Change in volume per atom and density of states near the Fermi level of point defects in crystals that contain palladium

Listed below are the change in volume per atom and density of states near the Fermi level of 14 point defects in crystals that contain palladium, as calculated using PBEsol and the VASP 6.6.1 code.

| crystal | crystal structure | defect | change in volume (%) | DOS within 0.4 eV of the Fermi level (states/eV per atom) |
|---|---|---|---|---|
| ZnPd6Pb | P4/mmm | Ag-doped, cell of 32 atoms | -1.3 | 0.848 |
| LiAl2Pd | Heusler | Mn-doped, cell of 32 atoms | -0.8 | 0.279 |
| In5Ni2AuPd2 | Pm | 10% Mg | -0.6 | 0.446 |
| Ba2Pd4BiAs3 | I4mm | 12.5% Cu | -0.3 | 0.427 |
| AgAuPd2 | P2/m | Zn-doped, cell of 32 atoms | -0.2 | 0.516 |
| Ti2ZnPd | P4/mmm | Pt-doped, −1% biaxial strain in the (001) plane, cell of 32 atoms | 0.0 | 1.063 |
| SrPd2As2 | I4/mmm | Ge-doped, cell of 25 atoms | 0.1 | 0.442 |
| In7Pd3 | Im-3m | Sn-doped, cell of 40 atoms | 0.1 | 0.224 |
| InPd | R-3m | Sn-doped, cell of 32 atoms | 0.1 | 0.391 |
| CoPd | P3m1 | 6.25% Fe | 0.2 | 1.019 |
| NaLiPd6 | C2/m | 16.7% Pt, +2% biaxial strain in the (001) plane | 0.3 | 0.978 |
| Zr2TiPdSi4 | Pm | 6.25% Ge | 0.5 | 0.437 |
| Fe2PdPt | Cmmm | 12.5% Au | 0.6 | 0.758 |
| CaPdPb | P-62m | 11.1% Au | 1.3 | 0.474 |

In the present data, the density of states near the Fermi level gives no reliable indication of the change in volume per atom. Those 3 crystals that contain indium show a mean density of states near the Fermi level of 0.354 states/eV per atom, whereas the others show 0.658 states/eV per atom. The density of states near the Fermi level is highest for Pt-doped Ti2ZnPd (1.063 states/eV per atom) and lowest for Sn-doped In7Pd3 (0.224 states/eV per atom).